For 9 crystals of space group P4_2/mnm, the table reports formation energy, net spin moment per atom and band gap on the k-point mesh as obtained from calculations with PBE+U. These calculations were carried out in VASP. Gaps under 0.1 eV are given as zero. The mean atomic mass requires no calculation beyond the formula of each crystal.

| crystal | formation energy (eV/atom) | net moment per atom (μB) | gap on the k-point mesh (eV) | mean atomic mass (u) |
|---|---|---|---|---|
| Rb2Na4Ni2O5 | -1.32 | 0.000 | 2.0 | 35 |
| Cs2Na4Ni2O5 | -1.30 | 0.000 | 2.1 | 43 |
| Mn2ReO6 | -2.01 | 1.000 | 0.0 | 44 |
| Rb2Zn4Fe2O7 | -1.63 | 0.000 | 1.1 | 44 |
| MnRe2O6 | -1.97 | 0.481 | 0.0 | 58 |
| CrAu2F6 | -1.76 | 0.222 | 0.0 | 62 |
| GdNi4Si2 | -0.63 | 1.055 | 0.0 | 64 |
| Cs6Co2O5 | -1.35 | 0.000 | 1.6 | 77 |
| EuLuInAu2 | -0.70 | 1.439 | 0.0 | 167 |

Averaged over the 6 crystals that contain oxygen, the net spin moment per atom is 0.247 μB. For the rest of the table the mean is 0.905 μB. Crystals with a larger net spin moment per atom tend to have a smaller band gap on the k-point mesh.